The table below lists the effective electron mass, density and effective hole mass of 6 crystals that contain nitrogen, all calculated with revPBE+D3(BJ) in CP2K 2026.2.

```
crystal            electron mass (mₑ)  density (g/cm³)  hole mass (mₑ)
Zn3N2O8 (P2_1/c)                 0.40            4.449            1.99
Ge2N2O (Cmc2_1)                  0.34            4.590            1.82
Ca4SbBr2N (I-4m2)                0.43            3.669            0.92
AlN (wurtzite)                   0.33            3.346            0.68
GaAlN2 (R3m)                     0.24            4.765            0.52
Ga4InN5 (I-4m2)                  0.11            6.251            0.29
```

No crystal here has a density above that of Ga4InN5, 6.251 g/cm³, and none falls below that of AlN, 3.346 g/cm³. Crystals with a larger effective electron mass mostly have a lower density. The trend does not hold for Zn3N2O8 and AlN. The effective electron mass of Zn3N2O8 (0.40 mₑ) exceeds that of AlN (0.33 mₑ), while the density of Zn3N2O8 (4.449 g/cm³) is higher than the 3.346 g/cm³ of AlN.